# Calculated maximum gap near the Fermi level, maximum atomic spin moment and outward shift of the neighbours of aluminium vacancies

Here we collect 11 aluminium vacancies and their maximum gap near the Fermi level, maximum atomic spin moment and outward shift of the neighbours. Every value was calculated with PBEsol, using Quantum ESPRESSO 7.5.

| crystal | crystal structure | defect | max. gap near the Fermi level (eV) | max. spin moment of an atom (μB) | mean outward shift of neighbours (Å) |
|---|---|---|---|---|---|
| AlF3 | R-3c | Al vacancy, cell of 31 atoms | 7.21 | 0.40 | -0.068 |
| Al2SiO5 | P-1 | Al vacancy (site 3 of 4), cell of 31 atoms | 4.97 | 0.39 | 0.150 |
| Al2O3 | C2/m | Al vacancy (4-fold site), cell of 29 atoms | 4.36 | 0.61 | 0.098 |
| SrAl2B2O7 | R32 | Al vacancy, cell of 35 atoms | 4.10 | 0.66 | 0.239 |
| LaAlO3 | R-3c | Al vacancy, cell of 39 atoms | 3.93 | 0.21 | 0.089 |
| ScAlIn2O6 | R3 | Al vacancy, cell of 39 atoms | 2.53 | 0.32 | 0.211 |
| GaAl3N4 | P-43m | Al vacancy, cell of 31 atoms | 2.49 | 0.44 | 0.211 |
| Al2GaInO6 | Cm | Al vacancy (4-fold site), cell of 29 atoms | 2.10 | 0.46 | 0.288 |
| YScAl4N6 | Cm | Al vacancy (site 2 of 2), cell of 35 atoms | 2.07 | 0.46 | 0.270 |
| Al2BN3 | – | Al vacancy, sheet, cell of 23 atoms | 2.02 | 0.41 | 0.213 |
| ScAlB2N4 | Pm | Al vacancy, cell of 31 atoms | 1.55 | 0.20 | 0.234 |

On the whole, the maximum gap near the Fermi level and the outward shift of the neighbours move in opposite directions: a larger maximum gap near the Fermi level tends to come with a smaller outward shift of the neighbours. The Al vacancy in SrAl2B2O7 and the Al vacancy in GaAl3N4 do not follow this. The maximum gap near the Fermi level of the Al vacancy in SrAl2B2O7 is larger (4.10 eV versus 2.49 eV), but its outward shift of the neighbours of 0.239 Å is larger than the 0.211 Å of the Al vacancy in GaAl3N4. The Al vacancy in Al2GaInO6 and the Al vacancy in ScAlB2N4 also go against the trend: the maximum gap near the Fermi level of the Al vacancy in Al2GaInO6 is larger (2.10 eV against 1.55 eV), yet its outward shift of the neighbours is larger (0.288 Å against 0.234 Å).